For 9 crystals that contain bismuth, the minimum direct gaps were calculated with RPBE, using GPAW 26.7.0. The values are given in the table below. The structures used here were obtained beforehand by relaxation with PBEsol. The mean atomic mass is included for reference. It is obtained from the formula, not from the calculations.

```
crystal,structure,mean atomic mass (u),minimum direct gap (eV)
LaGa2BiO6,P-3m1,58.33,2.8
LiBiO3,R-3c,52.78,0.9
AlFe2BiO6,R3,44.36,0.6
Ga2InBiO6,P-3m1,55.92,1.8
Al3BiAs2,I-4m2,73.30,0.7
KCaZrBiO6,F-43m,47.54,1.8
BiSbTe2S,Cm,123.60,0.4
ScAlBi2O6,P-6m2,58.59,1.7
BaNaZrBiO6,F-43m,55.65,1.6
```

No clear relation between the minimum direct gap and the mean atomic mass is seen in this table. LaGa2BiO6 is found to have the largest minimum direct gap in the table (2.8 eV), while BiSbTe2S has the smallest (0.4 eV).